**Crystals that contain selenium, calculated Grüneisen parameter, entropy at 298 K and longitudinal speed of sound**

The table lists Grüneisen parameter, entropy at 298 K and longitudinal speed of sound for 12 crystals that contain selenium. All values were calculated with PBEsol in VASP.

| crystal | structure | Grüneisen parameter at 300 K | entropy at 298 K (J/(K·mol of atoms)) | longitudinal speed of sound (km/s) |
|---|---|---|---|---|
| CdPbSe2 | R-3m | 2.13 | 47.6 | 3.49 |
| TeSe5 | C2 | 1.05 | 42.3 | 3.19 |
| MgHgSe2 | R3m | 0.34 | 41.4 | 3.43 |
| MgCd2Se3 | P3m1 | 0.37 | 39.9 | 3.81 |
| HfSnSe | P4/nmm | 1.86 | 38.6 | 4.30 |
| Cd4SeS3 | Cm | 0.34 | 38.3 | 4.00 |
| Ga2Se3 | R-3c | 1.57 | 38.1 | 4.11 |
| La2PSe | P4/mmm | 1.55 | 35.9 | 4.82 |
| PdAsSe | P2_13 | 1.34 | 34.3 | 4.70 |
| Mg4Se3S | Pm-3m | 1.80 | 31.5 | 5.79 |
| OsSe2 | Pa-3 | 1.55 | 28.2 | 5.52 |
| Fe2Se3S | Pm | 1.51 | 23.4 | 6.46 |

Of all crystals listed, Fe2Se3S has the highest longitudinal speed of sound (6.46 km/s) and TeSe5 the lowest (3.19 km/s). A higher longitudinal speed of sound tends to go with a lower entropy at 298 K. This is a tendency, not a strict rule. An exception: CdPbSe2 has a higher longitudinal speed of sound than TeSe5 (3.49 km/s against 3.19 km/s), yet its entropy at 298 K of 47.6 J/(K·mol of atoms) is higher than the 42.3 J/(K·mol of atoms) of TeSe5.